For 8 crystals that contain ruthenium, the following table gives the elastic constant C12 and elastic constant C44. All values were calculated with PET-OMat-S, using UPET.

```
crystal     structure  C12 (GPa)  C44 (GPa)
Al6Ni2Ru        P-3m1      88.14      33.39
Tl3Ru        P4_2/mnm      53.62      41.56
CoPd2RuSi8       R-3m     121.43      45.52
RuSi2        fluorite     145.17      50.98
TiRuWC         P6_3mc     137.95      72.51
NiRuMo6          Pm-3     177.68      82.41
TaAlCoRu         P4mm     164.83      85.92
TiCoRuSi6        I4mm     126.18     108.60
```

There is a tendency for elastic constant C44 and elastic constant C12 to go together: a higher elastic constant C44 generally comes with a higher elastic constant C12. Compare TiCoRuSi6 with RuSi2. The elastic constant C44 of TiCoRuSi6 is 108.60 GPa, that of RuSi2 50.98 GPa, and yet the elastic constant C12 of TiCoRuSi6 (126.18 GPa) is lower than that of RuSi2 (145.17 GPa). Of all the crystals listed, NiRuMo6 has the highest elastic constant C12 (177.68 GPa) and Tl3Ru the lowest (53.62 GPa).